Point defects in crystals that contain silicon: gap between filled and empty levels and maximum atomic spin moment

The table lists gap between filled and empty levels and maximum atomic spin moment for 6 point defects in crystals that contain silicon. All values were calculated at the PBEsol0 level with VASP. Input structures: relaxed with PBE.

| crystal | crystal structure | defect | gap between filled and empty levels (eV) | max. spin moment of an atom (μB) |
|---|---|---|---|---|
| TiSiO4 | C2 | P-doped, cell of 36 atoms | 3.41 | 0.4 |
| Si3N4 | I-43d | C-doped, cell of 28 atoms | 3.07 | 0.4 |
| HfSi2SnO8 | I-4m2 | 25% B | 1.83 | 0.2 |
| Si2Ge3SnN8 | Pm | Ge vacancy (site 3 of 3), cell of 27 atoms | 1.66 | 0.7 |
| Si2GeN4 | I-42d | 25% In | 0.00 | 0.2 |
| Si5GeN8 | Pm | Si vacancy (site 4 of 5), cell of 27 atoms | 0.00 | 0.7 |

In this table, maximum atomic spin moment does not follow gap between filled and empty levels in any clear way. For the 3 entries that contain germanium, the mean gap between filled and empty levels is 0.55 eV. It is 2.77 eV for all other entries.